# Calculated lattice parameter b, mean nearest-neighbour distance and lattice parameter c for crystals of space group P2_1

The values in the following table are lattice parameter b, mean nearest-neighbour distance and lattice parameter c for 7 crystals of space group P2_1, all computed with optB88-vdW in SIESTA.

```
crystal     b (Å)  mean nearest-neighbour distance (Å)   c (Å)
Ni4Si3Ge     5.71                               2.3122  6.8835
H5C7         5.80                               1.1666  9.2525
Co4Si3Ge     5.99                               2.3029  6.1936
Pt4Si3Ge     6.06                               2.4465  7.3886
NiPdPt2Ge4   6.17                               2.4848  7.3843
Pd4Si3Ge     6.34                               2.4844  6.8804
Pd2Bi2TeSe   6.73                               2.7659  6.7258
```

Broadly, a larger lattice parameter b comes with a larger mean nearest-neighbour distance in this table, although the pattern is not strict. Compare H5C7 and Ni4Si3Ge: lattice parameter b 5.80 Å and 5.71 Å, mean nearest-neighbour distance 1.1666 Å and 2.3122 Å. Here the crystal with the larger lattice parameter b has the smaller mean nearest-neighbour distance, against the trend.

The largest lattice parameter b in the table belongs to Pd2Bi2TeSe (6.73 Å), the smallest to Ni4Si3Ge (5.71 Å). Down the group the lattice parameter b neither rises nor falls all the way: Ni4Si3Ge 5.71 Å, Pd4Si3Ge 6.34 Å, Pt4Si3Ge 6.06 Å.